## Crystals that contain cobalt compared by volume per atom and density

Here we compare 11 crystals that contain cobalt by their volume per atom and density. All values come from calculations with SevenNet-0 in SevenNet 0.13.0.

| crystal | volume per atom (Å³) | density (g/cm³) |
|---|---|---|
| Fe13Co3 (P4/mmm) | 11.7 | 8.0 |
| ZnCo3F8 (P2/m) | 12.2 | 4.5 |
| Co3SnC (Pm-3m) | 11.3 | 9.0 |
| AlCoCu2 (P-3m1) | 12.4 | 7.2 |
| CoCu (R-3m) | 11.4 | 8.9 |
| CoPtIr2Si4 (Pm) | 13.9 | 11.2 |
| LaCo2B2 (I4/mmm) | 13.2 | 7.0 |
| CoPd3Si8 (Pmmm) | 15.5 | 5.4 |
| Nb3Co8Mo (P-4m2) | 12.7 | 9.3 |
| Co3Cu (R-3m) | 11.1 | 9.0 |
| CoNi3Si8 (Pm-3m) | 13.2 | 4.8 |

The lowest density belongs to ZnCo3F8 (4.5 g/cm³), the highest density to CoPtIr2Si4 (11.2 g/cm³). Knowing the density of a crystal in this table tells us little about its volume per atom. The density follows from two quantities: the mean atomic mass and the volume per atom. Their ratio, taken in u per Å³ and multiplied by 1.6605, gives g/cm³.